The table lists the bulk modulus, formation energy, volume per atom and Young's modulus of 11 crystals that contain nitrogen, calculated with PET-OMAD-S in UPET.

```
crystal            bulk modulus (GPa)  formation energy (eV/atom)  volume per atom (Å³)  Young's modulus (GPa)
Ti4V3N7 (C2/m)                  273.1                       −1.63                   8.9                  368.6
Al2In3P4N (R3m)                  78.9                       −0.28                  21.2                   92.0
ZrHf2C2N (P3m1)                 234.6                       −1.37                  12.1                  397.1
Hf2TiNbN4 (R3m)                 262.2                       −1.74                  10.6                  363.3
YSc2InN4 (Cccm)                 180.6                       −1.42                  12.3                  290.9
Al2GaAs2N (P3m1)                 86.3                       −0.37                  18.2                   87.6
Y4HfN5 (I4/m)                   199.6                       −1.92                  13.5                  340.4
Mg3SiGe2N6 (P31m)               142.9                       −0.65                  11.6                  197.8
TiNb2CN2 (Pm)                   248.1                       −1.00                  11.1                  330.8
Zr4HfCN4 (Imm2)                 233.5                       −1.79                  11.9                  352.2
Sc2TaNbN4 (P3m1)                251.9                       −1.79                  10.6                  412.5
```

For most crystals in the table, a higher bulk modulus corresponds to a smaller volume per atom. This does not hold for ZrHf2C2N and Mg3SiGe2N6: ZrHf2C2N has the higher bulk modulus of the two, 234.6 GPa compared with 142.9 GPa, while its volume per atom of 12.1 Å³ is larger than the 11.6 Å³ of Mg3SiGe2N6. Averaged over the 3 crystals that contain titanium, the volume per atom is 10.2 Å³, compared with 13.9 Å³ for the remaining crystals. With 21.2 Å³, Al2In3P4N has the largest volume per atom in the table, while Ti4V3N7 has the smallest, 8.9 Å³.